### Computed mean nearest-neighbour distance, band gap and energy above the bulk across sheets that contain sulfur

The mean nearest-neighbour distance, band gap and energy above the bulk of 17 sheets that contain sulfur follow, all computed in the unnamed code with r2SCAN+D3(BJ)-ATM.

```
crystal	form	mean nearest-neighbour distance (Å)	band gap (eV)	energy above the bulk (J/m²)
ZnIn2S4	single layer	2.409	0.0	0.497
V2Pd3S8	3 layers	2.177	1.3	0.410
VWS4	3 layers	2.359	0.0	0.376
ReMoS4	4 layers	2.380	0.0	0.339
WS2	5 layers	2.406	1.2	0.333
TaS2	3 layers	2.468	0.0	0.333
NbReMoS6	2 layers	2.399	0.9	0.319
MoS2	2 layers	2.402	1.3	0.318
NbSnS4	2 layers	2.475	0.0	0.281
ZrHfS4	2 layers	2.546	1.5	0.271
TiSnSe2S2	single layer	2.513	0.0	0.260
Sn4Se7S	2 layers	2.674	1.0	0.255
Sn4Se5S3	2 layers	2.635	1.1	0.252
ZrHfSn2S8	2 layers	2.541	1.6	0.247
Sn2SeS3	3 layers	2.593	1.2	0.234
SnS2	2 layers	2.570	1.9	0.232
BiSbS3	3 layers	2.600	0.9	0.215
```

- At the top in mean nearest-neighbour distance stands Sn4Se7S with 2.674 Å, at the bottom V2Pd3S8 with 2.177 Å.
- As a rule, where the mean nearest-neighbour distance is larger, the energy above the bulk is lower.
- Exceptions exist, among them Sn4Se7S and SnS2. The mean nearest-neighbour distance of Sn4Se7S is larger (2.674 Å versus 2.570 Å), while its energy above the bulk is higher (0.255 J/m² versus 0.232 J/m²).
- Compare also ZnIn2S4 with ReMoS4: the larger mean nearest-neighbour distance belongs to ZnIn2S4 at 2.409 Å, against 2.380 Å for ReMoS4, yet ZnIn2S4 has the higher energy above the bulk, 0.497 J/m² against 0.339 J/m².
- Compare ZnIn2S4 and NbReMoS6. Their mean nearest-neighbour distances nearly match at 2.409 Å and 2.399 Å, while their energies above the bulk stand clearly apart at 0.497 J/m² and 0.319 J/m².